## Computed elastic constant C11, elastic constant C33 and Debye temperature of selected crystals that contain molybdenum

The elastic constant C11, elastic constant C33 and Debye temperature of 15 crystals that contain molybdenum were computed with the unnamed plane-wave code, using PBEsol, and are shown in the following table.

```
crystal	structure	C11 (GPa)	C33 (GPa)	elastic Debye temperature (K)
Ta5W4Mo	P4/mmm	385.93	389	284.60
Ti2CuMo	P4/mmm	245.15	230	351.29
TaNb4Mo5	P4/mmm	411.68	412	385.11
Mo2SbAs	P-6m2	244.65	351	410.92
CoCuRhMo	I-4m2	346.98	344	425.73
TiMo2SiC4	P3m1	298.70	228	463.76
VMo7	P4/mmm	424.58	478	471.43
NbMoN	P3m1	377.40	423	475.11
TaMoAsC	P3m1	361.26	503	490.88
TaWMo2N2	P4mm	563.30	535	510.37
Ti3Mo3C2O4	P-3m1	459.24	515	681.76
Nb2Mo3N5	P-6m2	633.44	767	726.93
ZrTiMo2N4	P3m1	540.11	702	763.18
VMo3N4	P-3m1	646.85	804	818.97
TiVMo2N4	P3m1	611.03	774	859.07
```

Of the crystals in the table, VMo3N4 has the highest elastic constant C11 (646.85 GPa) and Mo2SbAs the lowest (244.65 GPa). There is a tendency for the elastic constant C11 to be higher when the elastic constant C33 is higher. The tendency does not hold for TaMoAsC and TaNb4Mo5. With 503 GPa against 412 GPa, TaMoAsC has the higher elastic constant C33, but with 361.26 GPa against 411.68 GPa, its elastic constant C11 is lower. Mo2SbAs and TiMo2SiC4 form a further exception. Of the two, Mo2SbAs has the higher elastic constant C33, 351 GPa versus 228 GPa for TiMo2SiC4. Its elastic constant C11, however, is lower: 244.65 GPa for Mo2SbAs and 298.70 GPa for TiMo2SiC4. The 6 crystals that contain nitrogen have a mean elastic constant C11 of 562.02 GPa. For the others, the mean is 353.13 GPa.